7 crystals of space group P4/mmm with their volume per atom, density of states near the Fermi level, density and Fermi velocity, calculated with PBEsol in GPAW.

| crystal | volume per atom (Å³) | DOS within 0.2 eV of the Fermi level (states/eV per atom) | density (g/cm³) | mean Fermi velocity (×10⁵ m/s) |
|---|---|---|---|---|
| GaCuSe2 | 17.877 | 0.401 | 6.76 | 7.607 |
| LiMg | 19.988 | 0.411 | 1.30 | 9.115 |
| ZnSiSb2 | 20.736 | 0.454 | 6.75 | 10.527 |
| ZrCrCN | 10.809 | 0.569 | 6.50 | 3.403 |
| Fe2NiPt | 12.220 | 0.665 | 12.42 | 4.156 |
| Hf2VCo | 16.089 | 1.134 | 12.05 | 2.949 |
| Ti2CuRh | 14.223 | 1.170 | 7.65 | 2.068 |

Volume per atom ranges from 10.809 Å³ for ZrCrCN to 20.736 Å³ for ZnSiSb2. Volume per atom and Fermi velocity tend to rise together in this table. An exception is Hf2VCo: its volume per atom is larger than that of Fe2NiPt (16.089 Å³ against 12.220 Å³), yet its Fermi velocity is lower (2.949 ×10⁵ m/s against 4.156 ×10⁵ m/s). The tendency also fails for Ti2CuRh and ZrCrCN: with a larger volume per atom than ZrCrCN (14.223 Å³ against 10.809 Å³), Ti2CuRh still has a lower Fermi velocity (2.068 ×10⁵ m/s against 3.403 ×10⁵ m/s).